**Computed Poisson's ratio, basal-plane lattice thermal conductivity at 300 K and formation energy of crystals that contain barium**

For 6 crystals that contain barium, the Poisson's ratio, basal-plane lattice thermal conductivity at 300 K and formation energy were calculated with PBEsol in VASP. The results are given below.

\begin{tabular}{lrrrr}
\hline
crystal & structure & Poisson's ratio & basal-plane lattice thermal conductivity at 300 K (W/(m K)) & formation energy (eV/atom) \\
\hline
BaMg2P2 & P-3m1 & 0.210 & 6.3 & -0.96 \\
BaMg2Sb2 & P-3m1 & 0.233 & 6.4 & -0.78 \\
Ba3HfSn2O9 & P-3m1 & 0.243 & 5.3 & -2.72 \\
BaTiO3 & R3m & 0.297 & 5.7 & -3.22 \\
BaCu2S2 & I4/mmm & 0.301 & 2.0 & -1.01 \\
BaSiF6 & R-3m & 0.303 & 2.5 & -3.58 \\
\hline
\end{tabular}

At 0.303, the Poisson's ratio of BaSiF6 is the highest in the set. The Poisson's ratio of BaMg2P2, 0.210, is the lowest. In general, a higher basal-plane lattice thermal conductivity at 300 K goes with a lower Poisson's ratio in this table. One exception is BaMg2Sb2 compared with BaMg2P2. Its basal-plane lattice thermal conductivity at 300 K of 6.4 W/(m K) exceeds the 6.3 W/(m K) of BaMg2P2, while its Poisson's ratio of 0.233 is higher than the 0.210 of BaMg2P2.